For 8 point defects in crystals that contain scandium, the maximum gap near the Fermi level, distance to the site's neighbours and change in volume per atom listed here come from calculations with PBEsol, carried out in Quantum ESPRESSO.

<table>
<tr><th>crystal</th><th>crystal structure</th><th>defect</th><th>max. gap near the Fermi level (eV)</th><th>mean distance to neighbours (Å)</th><th>change in volume (%)</th></tr>
<tr><td>ScAl3N4</td><td>P3m1</td><td>Si-doped, cell of 32 atoms</td><td>3.1</td><td>1.800</td><td>−0.687</td></tr>
<tr><td>ScAl2Ga3N6</td><td>Cm</td><td>16.7% C</td><td>1.6</td><td>2.054</td><td>1.957</td></tr>
<tr><td>ScZnInO4</td><td>R3m</td><td>14.3% Li</td><td>2.0</td><td>2.106</td><td>−0.100</td></tr>
<tr><td>KScO2</td><td>R-3m</td><td>25% Hf</td><td>3.7</td><td>2.122</td><td>0.829</td></tr>
<tr><td>YScInN3</td><td>Imm2</td><td>Hf-doped, cell of 30 atoms</td><td>1.1</td><td>2.235</td><td>−1.569</td></tr>
<tr><td>Sc3GaN4</td><td>Pmmm</td><td>6.25% O</td><td>0.6</td><td>2.252</td><td>−0.344</td></tr>
<tr><td>YSc2InN4</td><td>R3m</td><td>12.5% Mg, −2.4% biaxial strain in the (0001) plane</td><td>0.6</td><td>2.266</td><td>−0.061</td></tr>
<tr><td>Sr3Sc2O6</td><td>I4/mmm</td><td>Ba-doped, cell of 33 atoms</td><td>2.4</td><td>2.699</td><td>1.872</td></tr>
</table>

In this set of crystals, the change in volume per atom does not appear to depend in any clear way on the maximum gap near the Fermi level. The 3 crystals in the table that contain indium have a mean change in volume per atom of −0.577 %, compared with 0.725 % for the rest.